The table below lists the mean nearest-neighbour distance, ionisation energy and minimum direct gap of 16 films that contain vanadium, all calculated with PBEsol in Quantum ESPRESSO.

| crystal | crystal structure | film | mean nearest-neighbour distance (Å) | ionisation energy (eV) | minimum direct gap (eV) |
|---|---|---|---|---|---|
| YVO4(100) | I4_1/amd | 3.6 Å | 1.80 | 7.1 | 3.544 |
| LaYV2O8(100) | I-4m2 | 3.6 Å | 1.81 | 6.9 | 3.517 |
| Na3VO4(100) | I-42m | 5.0 Å | 1.88 | 4.6 | 2.804 |
| MgV2O6(110) | C2/m | 6.5 Å | 1.71 | 7.5 | 2.569 |
| V2CdO6(010) | C2/m | 3.5 Å | 1.75 | 7.7 | 2.540 |
| V2Zn2O7(110) | C2/m | 15.1 Å | 1.77 | 7.4 | 2.262 |
| YVPb2O6(010) | Amm2 | 12.4 Å | 1.97 | 6.2 | 2.151 |
| BiVO4(001) | I4_1/a | 8.7 Å | 1.82 | 7.2 | 2.082 |
| V2O5(010) | Pmmn | 17.3 Å | 1.69 | 6.7 | 1.550 |
| V2SO4(010) | – | 12 Å, S at the surface | 1.74 | 6.7 | 1.329 |
| V2SeO4(010) | – | 12 Å, Se at the surface | 1.76 | 6.1 | 1.100 |
| VGaS4(110) | Cmcm | 11.3 Å | 2.15 | 4.5 | 0.721 |
| VAlC2(11-20) | P6_3mc | 6.6 Å | 1.87 | 4.6 | 0.606 |
| VInC2(10-10) | P6_3mc | 5.9 Å | 1.97 | 4.9 | 0.535 |
| VBS4(100) | I-4 | 5.1 Å | 1.98 | 5.9 | 0.435 |
| VGe2Sb(11-20) | R3m | 3.6 Å | 2.41 | 4.8 | 0.409 |

The ionisation energy and the mean nearest-neighbour distance tend to move in opposite directions here. Where the ionisation energy is higher, the mean nearest-neighbour distance is usually smaller. One exception is V2Zn2O7(110) compared with V2O5(010): the ionisation energy of V2Zn2O7(110) is higher (7.4 eV against 6.7 eV), but its mean nearest-neighbour distance is larger, at 1.77 Å against 1.69 Å. BiVO4(001) and V2SeO4(010) are another exception: BiVO4(001) has the higher ionisation energy (7.2 eV against 6.1 eV), but its mean nearest-neighbour distance is larger (1.82 Å against 1.76 Å). The ionisation energy ranges from 4.5 eV for VGaS4(110) up to 7.7 eV for V2CdO6(010).